**Calculated gap between filled and empty levels and maximum atomic spin moment for silicon-doped crystals**

Calculated gap between filled and empty levels and maximum atomic spin moment of 6 silicon-doped crystals. Method PBE, program CP2K. Before these calculations, all structures were relaxed with PBEsol.

```
crystal,crystal structure,defect,gap between filled and empty levels (eV),max. spin moment of an atom (μB)
Ag3AsS3,R3c,"Si-doped, cell of 28 atoms",0.00,0.3
MgScGaSnN4,Pm,"Si-doped, cell of 32 atoms",0.52,0.7
Ca2NCl,R-3m,"Si-doped, cell of 28 atoms",0.00,0.6
Li2PNO2,Cmc2_1,"Si-doped, cell of 36 atoms",0.04,0.4
K4HgAsP,R3m,"Si-doped, cell of 28 atoms",0.00,0.6
BN,–,"Si-doped, sheet, cell of 32 atoms",0.92,0.8
```

Where maximum atomic spin moment is larger, gap between filled and empty levels is mostly larger as well. Against the trend, Si-doped Ca2NCl has a larger maximum atomic spin moment than Si-doped Li2PNO2, 0.6 μB against 0.4 μB, while its gap between filled and empty levels of 0.00 eV is smaller than the 0.04 eV of Si-doped Li2PNO2.